For 6 crystals that contain chlorine, the volume per atom and density were calculated with PBEsol using VASP 6.6.1 and are given below. Only the chemical formula is needed for the mean atomic mass, so it is not a result of the calculations.

| crystal | structure | volume per atom (Å³) | mean atomic mass (u) | density (g/cm³) |
|---|---|---|---|---|
| LiCl | rock salt | 16.21 | 21.20 | 2.17 |
| Na3Cl | P4/mmm | 28.83 | 26.11 | 1.50 |
| K2GaCl6 | P1 | 25.12 | 40.07 | 2.65 |
| CaSnCl6 | R-3m | 35.91 | 46.44 | 2.15 |
| InGeCl5 | P4/mmm | 21.08 | 52.10 | 4.10 |
| SrCl | rock salt | 25.91 | 61.54 | 3.94 |

Among these crystals, the density is highest for InGeCl5, at 4.10 g/cm³, and lowest for Na3Cl, at 1.50 g/cm³. In general, the density is higher where the mean atomic mass is higher. Na3Cl and LiCl run against this tendency. The mean atomic mass is 26.11 u for Na3Cl and 21.20 u for LiCl, but the density of Na3Cl, 1.50 g/cm³, is lower than that of LiCl, 2.17 g/cm³. Despite heavier atoms, Na3Cl is less dense than LiCl. The reason is the larger volume per atom in Na3Cl: 28.83 Å³, against 16.21 Å³.